This table lists 8 crystals of space group Cm together with their estimated Vickers hardness and bulk modulus, each computed with SevenNet-0 as implemented in SevenNet 0.13.0.

```
crystal      estimated Vickers hardness (GPa)  bulk modulus (GPa)
AlB5Sb6                                   4.9                97.8
Al12Sb2AsP9                               4.7                78.1
Al4BSb3As2                                3.5                61.7
AlIn2As3                                  3.2                49.1
Ga3InSb2As2                               2.6                43.3
Ge11C                                     2.6                52.1
Ga4InSb4P                                 2.5                42.9
Si2Sn3                                    2.5                51.1
```

The highest bulk modulus in the table belongs to AlB5Sb6 (97.8 GPa), and the lowest to Ga4InSb4P (42.9 GPa). In broad terms, the estimated Vickers hardness tends to be higher where the bulk modulus is higher. One exception is Si2Sn3 relative to Ga3InSb2As2. The bulk modulus is 51.1 GPa for Si2Sn3 and 43.3 GPa for Ga3InSb2As2, but the estimated Vickers hardness of Si2Sn3, 2.5 GPa, is lower than the 2.6 GPa of Ga3InSb2As2.